## Table of formation energies for crystals that contain cobalt

For 14 crystals that contain cobalt I calculated the formation energies with PBEsol, running the calculations in GPAW 26.7.0. The results are in the table that follows. The column for mean atomic mass needs no calculation. It follows from the formula of each crystal.

| crystal | formation energy (eV/atom) | mean atomic mass (u) |
|---|---|---|
| MgCoO2 (Pmn2_1) | -1.5792 | 28.8 |
| CoNiSi4 (P4/nmm) | -0.5376 | 38.3 |
| AlCo (P2_13) | -0.4334 | 43.0 |
| CaCo2AsP (I4mm) | -0.7809 | 52.8 |
| Lu2Al8Co (P4/mmm) | -0.4586 | 56.8 |
| HfCoNi2Si4 (Pm) | -0.5235 | 58.4 |
| TiTaAl3Co3 (P-4m2) | -0.2557 | 60.8 |
| CoGe (zinc blende) | 0.5351 | 65.8 |
| Mg5Co9Sb7 (P-6) | -0.0746 | 71.6 |
| CoPtSi2 (P4mm) | -0.5409 | 77.5 |
| InCo4AuSe8 (F-43m) | -0.3247 | 84.2 |
| CoNiSn2 (P6/mmm) | -0.2324 | 88.8 |
| CoSb2 (Pnnm) | -0.2246 | 100.8 |
| CoSb2 (Pa-3) | -0.0784 | 100.8 |

I find the highest formation energy for CoGe, 0.5351 eV/atom, and the lowest for MgCoO2, -1.5792 eV/atom. As a tendency, the formation energy and the mean atomic mass rise together in this table. Compare AlCo with CoPtSi2. Although AlCo has the higher formation energy, -0.4334 eV/atom against -0.5409 eV/atom, its mean atomic mass of 43.0 u is lower than that of CoPtSi2, 77.5 u. The same kind of exception occurs with CoGe and CoNiSn2. Although CoGe has a higher formation energy (0.5351 eV/atom, versus -0.2324 eV/atom for CoNiSn2), its mean atomic mass is lower, namely 65.8 u versus 88.8 u.